**Elastic constant C12, elastic constant C33, elastic constant C44 and Young's modulus computed for crystals of four elements**

For 16 crystals of four elements, elastic constant C12, elastic constant C33, elastic constant C44 and Young's modulus were calculated with PET-OMAD-S using UPET and are tabulated below.

| crystal | structure | C12 (GPa) | C33 (GPa) | C44 (GPa) | Young's modulus (GPa) |
|---|---|---|---|---|---|
| ScGaAsP | R3m | 46 | 122.42 | 1.5 | 26.7 |
| SrLi4Se2I2 | P4/mmm | 19 | 40.29 | 7.9 | 30.1 |
| InCuAu2Bi | P3m1 | 92 | 104.99 | 11.0 | 28.9 |
| ZrZnCu2Se4 | I-4 | 60 | 82.87 | 18.6 | 41.8 |
| GaIn4Sb3As2 | R3m | 30 | 85.91 | 19.1 | 55.9 |
| ZrHfCN | P3m1 | 129 | 604.23 | 20.0 | 198.3 |
| Ga2In5As6N | R3m | 42 | 120.83 | 23.1 | 70.0 |
| MgZr2IN3 | P4/mmm | 122 | 143.65 | 26.9 | 150.8 |
| Al5GaSb2As4 | P3m1 | 37 | 121.58 | 29.6 | 82.9 |
| Mg2Zn2CdS5 | I-4m2 | 35 | 83.77 | 29.9 | 59.3 |
| BaHf2W2S6 | P4/mmm | 34 | 125.91 | 48.8 | 124.0 |
| GaCu2BS4 | I-4 | 80 | 140.48 | 61.7 | 118.8 |
| TaVWC2 | R3m | 151 | 439.65 | 114.0 | 325.6 |
| TiCuRuW | P4mm | 215 | 268.73 | 116.3 | 202.3 |
| Hf3TiCN3 | P4mm | 189 | 532.96 | 131.0 | 404.7 |
| NbAlWC | P6_3mc | 87 | 320.15 | 140.2 | 269.8 |

On the whole, the Young's modulus is higher where the elastic constant C44 is higher. Compared with ZrHfCN, Mg2Zn2CdS5 has the higher elastic constant C44 (29.9 GPa against 20.0 GPa), yet its Young's modulus of 59.3 GPa is lower than the 198.3 GPa of ZrHfCN.

The calculations leave open whether every crystal here can be made. Some exist only on paper.